Calculated change in volume per atom, density of states near the Fermi level and distance to the site's neighbours of point defects in crystals that contain niobium

Listed below are 6 point defects in crystals that contain niobium, each with its change in volume per atom, density of states near the Fermi level and distance to the site's neighbours as calculated with vdW-DF-C09 in SIESTA 5.4.2.

```
crystal     crystal structure                                          defect  change in volume (%)  DOS within 0.4 eV of the Fermi level (states/eV per atom)  mean distance to neighbours (Å)
NbS2                CdI2 type                                        12.5% Se                  2.43                                                       0.52                            2.611
NbWTeSe3                   Pm                                         8.33% P                 -0.44                                                       0.41                            2.447
NbWSe2S2                P-6m2                                          25% As                 -1.18                                                       0.41                            2.794
NbMnBr6                 P-31m                                         16.7% S                 -3.50                                                       0.35                            2.310
TaNbRu2                P4/mmm  25% W, −0.8% biaxial strain in the (001) plane                  0.33                                                       0.86                            2.648
HfNbSiGeO8              I-4m2                                         12.5% N                 -0.39                                                       0.00                            1.714
```

At the top of the range in density of states near the Fermi level stands TaNbRu2 with 25% W with 0.86 states/eV per atom, while HfNbSiGeO8 with 12.5% N, with 0.00 states/eV per atom, sits at the bottom. In general, a larger distance to the site's neighbours goes together with a higher density of states near the Fermi level, though not in every case. One exception is NbWSe2S2 with 25% As: its distance to the site's neighbours is larger than that of NbS2 with 12.5% Se (2.794 Å against 2.611 Å), yet its density of states near the Fermi level, 0.41 states/eV per atom, is lower than that of NbS2 with 12.5% Se, 0.52 states/eV per atom.